With PBEsol in VASP 6.6.1, the elastic constant C44, elastic constant C12 and longitudinal speed of sound were calculated for 10 crystals of space group R-3c, and the table collects the results.

```json
[
  {"crystal": "Rh2O3", "C44 (GPa)": 164.15, "C12 (GPa)": 209.63, "longitudinal speed of sound (km/s)": 7.02},
  {"crystal": "Ga2O3", "C44 (GPa)": 80.21, "C12 (GPa)": 175.92, "longitudinal speed of sound (km/s)": 7.35},
  {"crystal": "LiBiO3", "C44 (GPa)": 78.86, "C12 (GPa)": 76.18, "longitudinal speed of sound (km/s)": 5.25},
  {"crystal": "In2O3", "C44 (GPa)": 60.91, "C12 (GPa)": 150.02, "longitudinal speed of sound (km/s)": 5.90},
  {"crystal": "ScBS3", "C44 (GPa)": 35.42, "C12 (GPa)": 68.75, "longitudinal speed of sound (km/s)": 6.73},
  {"crystal": "Al2Te3", "C44 (GPa)": 22.49, "C12 (GPa)": 45.08, "longitudinal speed of sound (km/s)": 4.15},
  {"crystal": "In2S3", "C44 (GPa)": 19.94, "C12 (GPa)": 73.33, "longitudinal speed of sound (km/s)": 4.79},
  {"crystal": "LiAsO3", "C44 (GPa)": 18.83, "C12 (GPa)": 44.85, "longitudinal speed of sound (km/s)": 4.49},
  {"crystal": "CaSe3C", "C44 (GPa)": 13.49, "C12 (GPa)": 32.68, "longitudinal speed of sound (km/s)": 3.50},
  {"crystal": "In2Se3", "C44 (GPa)": 12.65, "C12 (GPa)": 60.74, "longitudinal speed of sound (km/s)": 3.79}
]
```

As a tendency, crystals whose elastic constant C12 is higher also have a higher longitudinal speed of sound. An exception is LiBiO3: its elastic constant C12 is higher than that of ScBS3 (76.18 GPa against 68.75 GPa), yet its longitudinal speed of sound is lower (5.25 km/s against 6.73 km/s). In2Se3 likewise departs from the trend. With a higher elastic constant C12 than LiAsO3 (60.74 GPa against 44.85 GPa), it has a longitudinal speed of sound that is lower, 3.79 km/s against 4.49 km/s. No crystal in the table exceeds the elastic constant C12 of Rh2O3 (209.63 GPa), and none falls below that of CaSe3C (32.68 GPa).